The effective electron mass and band gap of crystals that contain oxygen

The following table lists 9 crystals that contain oxygen together with their effective electron mass and band gap, values that were obtained from HSE06 calculations carried out in the unnamed plane-wave code. Before these calculations were carried out, the crystal structures had been relaxed with a different method, r2SCAN+rVV10.

| crystal | structure | electron mass (mₑ) | band gap (eV) |
|---|---|---|---|
| CuCNO | Cm | 1.38 | 4.012 |
| NiPtO4 | P-3m1 | 1.12 | 1.278 |
| AgCNO | Cm | 0.93 | 3.745 |
| CO2 | rutile | 0.71 | 8.427 |
| Sr3PbO4 | Amm2 | 0.70 | 2.666 |
| NaCNO | Cm | 0.64 | 6.130 |
| PbO | P6_3mc | 0.52 | 2.381 |
| SrPbO2 | Pmc2_1 | 0.35 | 2.142 |
| SrPb3O4 | Pm | 0.35 | 2.699 |

In this table, the band gap and the effective electron mass do not appear to be related in any clear way. Taken as a group, the 4 crystals that contain carbon show a mean band gap of 5.579 eV, compared with 2.233 eV for the others. The largest band gap in the table is found for CO2, namely 8.427 eV, and the smallest for NiPtO4, namely 1.278 eV. The calculations do not indicate whether every crystal listed here can be made, and some of them are so far known only on paper.